# Minimum direct gap, density and volume per atom across crystals that contain zinc

The numbers below are calculated, not measured: minimum direct gap, density and volume per atom for 8 crystals that contain zinc, obtained with PBEsol in VASP.

```
crystal             minimum direct gap (eV)  density (g/cm³)  volume per atom (Å³)
ZnCu2SiTe4 (I-42m)                     0.26            5.827                26.036
ZnCd4Te4Se (R3m)                       0.39            5.784                31.707
Sr2ZnN2 (I4/mmm)                       0.77            4.793                18.613
MgZn3CdSe5 (Imm2)                      1.16            4.986                24.234
Zn3Sb2O8 (P2_1/c)                      1.21            5.423                13.371
Ca2Zn3O5 (R3m)                         1.25            4.263                13.879
Zn3SeS2 (P31m)                         1.73            4.633                20.262
ZnAlGaSe4 (I-4)                        1.88            4.811                23.570
```

In this set, ZnAlGaSe4 has the largest minimum direct gap, 1.88 eV, and ZnCu2SiTe4 the smallest, 0.26 eV. As a rough rule, crystals with a larger minimum direct gap here tend to have a lower density, though not in every case. Compare Zn3Sb2O8 with Sr2ZnN2. Although Zn3Sb2O8 has the larger minimum direct gap, 1.21 eV against 0.77 eV, its density of 5.423 g/cm³ is higher than that of Sr2ZnN2, 4.793 g/cm³.